Minimum direct gaps for a set of crystals that contain gallium

Here we list minimum direct gaps for 10 crystals that contain gallium. The calculations used PBE and were run in FLEUR. Before these calculations, all structures had been relaxed with PBEsol. Unlike the other values, the mean atomic mass does not come from the calculations. It is fixed by the formula.

```
crystal    structure  mean atomic mass (u)  minimum direct gap (eV)
AlGaSbAs        P3m1                  73.3                      0.3
GaInAsP         P3m1                  72.6                      0.3
Al2GaSb3       I-4m2                  81.5                      0.7
LuGaO3      P6_3/mmc                  58.5                      1.1
Sc3GaN4         R-3m                  32.6                      1.1
YGa2N3         P-3m1                  45.1                      1.4
Sc2GaInO6      P-3m1                  37.0                      2.2
AlGaCdS4         I-4                  48.2                      2.5
ScGaB2N4       P-42m                  24.0                      2.6
GaAlN2           R3m                  31.2                      2.7
```

Crystals with a higher mean atomic mass mostly have a smaller minimum direct gap. There are exceptions. AlGaCdS4 is an exception. Its mean atomic mass is higher than that of Sc3GaN4 (48.2 u against 32.6 u). Yet its minimum direct gap is larger: 2.5 eV against 1.1 eV.